### Table of longitudinal speed of sound and Debye temperature: crystals of space group Pm that contain platinum

This table holds longitudinal speed of sound and Debye temperature of 17 crystals of space group Pm that contain platinum, all worked out by calculation in UPET with PET-OMat-S.

```
crystal	longitudinal speed of sound (km/s)	elastic Debye temperature (K)
CoNi2PtB4	6.289	495.8
Co2Ni4PtIrSi8	5.956	442.5
Mn2Fe3Ni4Pt3	5.870	448.2
Fe3Co3Ni5Pt	5.430	440.6
Co2Ni8PdPt	5.387	414.5
FeCoNi8PdPt	5.297	411.0
Pd2PtRuSi4	5.228	355.2
V2Co3PtSi2	5.195	346.8
NiPt2IrSi4	5.191	374.9
PtRuSiGe	5.057	357.7
CoNi2PdPt	5.011	373.1
Pd2PtWSi4	4.962	334.8
Pd3Pt2RuSi3	4.728	317.6
Ni3PdPt2SiGe2	4.486	272.1
CoNiPt2Ge4	4.424	307.5
Mn5Ni4Pt3	4.384	352.6
Pd3PtIr2Ge3	4.180	238.9
```

CoNi2PtB4 has the highest Debye temperature in the table, at 495.8 K, and Pd3PtIr2Ge3 the lowest, at 238.9 K. The Debye temperature and the longitudinal speed of sound broadly rise together in this table. One exception: CoNi2PdPt has a higher Debye temperature than V2Co3PtSi2, 373.1 K against 346.8 K, but a lower longitudinal speed of sound, 5.011 km/s against 5.195 km/s. Among the crystals, the 4 that contain germanium average 294.1 K in Debye temperature. The others average 392.9 K.